Band gaps for a set of crystals of three elements

The table lists the band gaps of 8 crystals of three elements, calculated with G0W0@r2SCAN in VASP. Structures: relaxed with r2SCAN+rVV10 before these calculations. Unlike the other columns, the mean atomic mass is fixed by the formula.

| crystal | mean atomic mass (u) | band gap (eV) |
|---|---|---|
| WMoO6 (Pm) | 47.0 | 2.89 |
| ReTe2Cl12 (P-1) | 57.8 | 2.60 |
| MgSn3O4 (Amm2) | 55.6 | 1.68 |
| ZnSn3O4 (Amm2) | 60.7 | 1.54 |
| Ge2TeSe (Pmn2_1) | 88.0 | 0.80 |
| Ge4Te3Se (Pmc2_1) | 94.0 | 0.49 |
| GeBi2Se4 (R3m) | 115.2 | 0.44 |
| SnSb2Te4 (R-3m) | 124.7 | 0.43 |

Where the band gap is larger, the mean atomic mass tends to be lower. Compare ReTe2Cl12 and MgSn3O4: the band gap is 2.60 eV against 1.68 eV, so larger for ReTe2Cl12, but the mean atomic mass of ReTe2Cl12, 57.8 u, is higher than the 55.6 u of MgSn3O4.